Crystals that contain indium and their volume per atom, elastic constant C12, elastic constant C44 and longitudinal speed of sound

This page gathers volume per atom, elastic constant C12, elastic constant C44 and longitudinal speed of sound for 15 crystals that contain indium. None of these numbers are measured. They come from PET-OMat-S calculations run in UPET 0.3.1.

```
crystal	structure	volume per atom (Å³)	C12 (GPa)	C44 (GPa)	longitudinal speed of sound (km/s)
ZrHfInC	P-6m2	18.1	65	66	4.940
InAg2Au	P3m1	19.6	56	29	2.785
ScInPd2	Heusler	17.9	109	56	4.310
Ga2InAs2P	I-4m2	24.6	23	43	4.620
In6Sb5As	P-4m2	35.3	21	25	3.455
InNi3AuBi	P3m1	16.0	108	19	3.499
InCuAuSb	P3m1	21.2	72	32	3.349
InAgSn	P3m1	24.1	42	13	2.849
Al2InAs2P	I-4m2	24.4	27	45	5.290
In4As3P	P3m1	28.9	36	23	4.054
Sc3InB	Pm-3m	20.6	39	43	5.756
AlInAsP	P3m1	24.9	43	28	5.047
RbKLiInCl6	F-43m	27.1	16	13	3.582
In4Ni	I4_1/a	23.3	29	15	3.147
GaIn3As4	P-43m	28.1	39	35	4.060
```

If you compare pairs of crystals, the one with the higher longitudinal speed of sound mostly also has the higher elastic constant C44. Compare RbKLiInCl6 with InAg2Au: RbKLiInCl6 has a higher longitudinal speed of sound (3.582 km/s versus 2.785 km/s), and still its elastic constant C44 of 13 GPa is lower than the 29 GPa of InAg2Au. In4As3P is also an exception when compared with InCuAuSb. Its longitudinal speed of sound is higher, 4.054 km/s compared with 3.349 km/s, while its elastic constant C44 is lower, 23 GPa compared with 32 GPa. Some of these crystals exist only on paper, and calculations of this kind do not show whether they can be made.